The table below lists the bulk modulus and Young's modulus of 12 crystals that contain aluminium, calculated with MACE-MPA-0 in MACE.

| crystal | bulk modulus (GPa) | Young's modulus (GPa) |
|---|---|---|
| ZnAlSeN (R3m) | 101 | 104 |
| Sc4AlInN6 (Cm) | 202 | 332 |
| BeAlGaO4 (P2_1/m) | 146 | 156 |
| AlGa3In4N8 (P3m1) | 126 | 159 |
| Al2CuPt (P2/m) | 150 | 145 |
| AlGaIn2O4 (P-3m1) | 131 | 167 |
| Y4AlN5 (C2/m) | 163 | 238 |
| HfVAlC (P3m1) | 148 | 219 |
| Sc5AlN6 (C2/m) | 209 | 367 |
| AlGa2InSb4 (Pmm2) | 47 | 59 |
| Al2Ni (antifluorite) | 108 | 133 |
| AlB3P2N2 (P3m1) | 175 | 218 |

The Young's modulus ranges from 59 GPa for AlGa2InSb4 to 367 GPa for Sc5AlN6. Crystals with a higher Young's modulus mostly have a higher bulk modulus as well. This does not hold for AlGaIn2O4 and Al2CuPt. The Young's modulus of AlGaIn2O4 is higher (167 GPa against 145 GPa), while its bulk modulus is lower (131 GPa against 150 GPa). Split by whether they contain nitrogen, the crystals give mean values of Young's modulus of 236 GPa for the 6 that do and 146 GPa for those that do not.